Computed data for films with (111) faces: work function and density of states near the Fermi level

The table lists the calculated work function and density of states near the Fermi level of 8 films with (111) faces, obtained with LDA in SIESTA 5.4.2. The structures had been relaxed with PBE before these calculations.

| crystal | crystal structure | film | work function (eV) | DOS within 0.2 eV of the Fermi level (states/eV per atom) |
|---|---|---|---|---|
| Sr2CoH6(111) | Fm-3m | 17.2 Å | 1.1 | 0.193 |
| Cu3Pt(111) | Cu3Au type | 8.6 Å | 5.4 | 0.353 |
| Ir2P(111) | antifluorite | 6.5 Å | 4.7 | 0.568 |
| MnPt3(111) | Cu3Au type | 9.1 Å | 5.5 | 1.047 |
| Fe(111) | bcc | 9.8 Å | 3.9 | 1.200 |
| Ti2Ta9(111) | – | 10 Å, Ti at the surface | 3.0 | 1.397 |
| Ni3Pt(111) | Cu3Au type | 6.3 Å | 5.3 | 1.997 |
| Ni(111) | fcc | 6.1 Å | 5.1 | 2.047 |

No clear relation between density of states near the Fermi level and work function appears in these data. The 3 crystals that contain platinum have a mean work function of 5.4 eV, the others one of 3.6 eV.